## Table of band gap and electron affinity for films with (10-10) faces

This table gives band gap and electron affinity for 8 films with (10-10) faces, all values calculated with HSE06@PBE in GPAW 26.7.0. Structures had previously been relaxed with PBE.

| crystal | crystal structure | film | band gap (eV) | electron affinity (eV) |
|---|---|---|---|---|
| BP(10-10) | wurtzite | 11.1 Å | 1.3 | 4.10 |
| HgTe(10-10) | P3_221 | 9.6 Å | 1.2 | 3.93 |
| GaN(10-10) | wurtzite | 5.6 Å | 2.9 | 3.65 |
| ZnTe(10-10) | wurtzite | 15.1 Å | 2.3 | 3.38 |
| SiSn(10-10) | wurtzite | 7.4 Å, H-capped | 1.6 | 3.38 |
| MgTe(10-10) | wurtzite | 4.0 Å | 3.6 | 2.72 |
| NaS(10-10) | P-62m | 4.4 Å | 2.3 | 1.94 |
| Na2LiF3(10-10) | P-3m1 | 5.5 Å | 7.8 | 1.51 |

Band gap and electron affinity tend to move in opposite directions, a larger band gap mostly going with a smaller electron affinity. The tendency does not hold for GaN(10-10) and ZnTe(10-10): the band gap of GaN(10-10) is larger (2.9 eV against 2.3 eV), while its electron affinity is larger (3.65 eV against 3.38 eV). The electron affinity ranges from 1.51 eV for Na2LiF3(10-10) to 4.10 eV for BP(10-10).